Values of distance to the site's neighbours and change in volume per atom for point defects in crystals that contain silicon

Each of the 11 point defects in crystals that contain silicon below is given with its distance to the site's neighbours and change in volume per atom. These were calculated with PBE in VASP 6.6.1.

\begin{tabular}{lrrrr}
\hline
crystal & crystal structure & defect & mean distance to neighbours (Å) & change in volume (\%) \\
\hline
Si2C3 & I-4m2 & 16.7\% B & 2.01 & 3.6 \\
NiSi2 & fluorite & 6.25\% Co & 2.33 & -0.4 \\
Si7Ge & R3m & Co-doped, cell of 32 atoms & 2.25 & -1.2 \\
TiSi2 & Fddd & 25\% Ga & 2.72 & 4.4 \\
Si & I-43m & Al-doped, cell of 46 atoms & 2.47 & 0.7 \\
WMo2Si6 & C222 & 4.17\% Al & 2.65 & 0.4 \\
SnSiO4 & C222\_1 & Sb-doped, cell of 24 atoms & 2.00 & 1.2 \\
Si3C & P-4m2 & 3.33\% Sb & 2.49 & 1.6 \\
SiSn & R3m & 5\% Bi & 2.84 & 0.8 \\
SiGe3 & P3m1 & Ga-doped, cell of 32 atoms & 2.46 & 0.5 \\
SiPbC2 & P3m1 & 25\% N & 1.74 & 6.2 \\
\hline
\end{tabular}

The distance to the site's neighbours ranges from 1.74 Å for SiPbC2 with 25% N to 2.84 Å for SiSn with 5% Bi. The distance to the site's neighbours does not follow the change in volume per atom in any clear way. Of these crystals, 3 contain carbon. Their mean distance to the site's neighbours is 2.08 Å, against 2.46 Å for the others.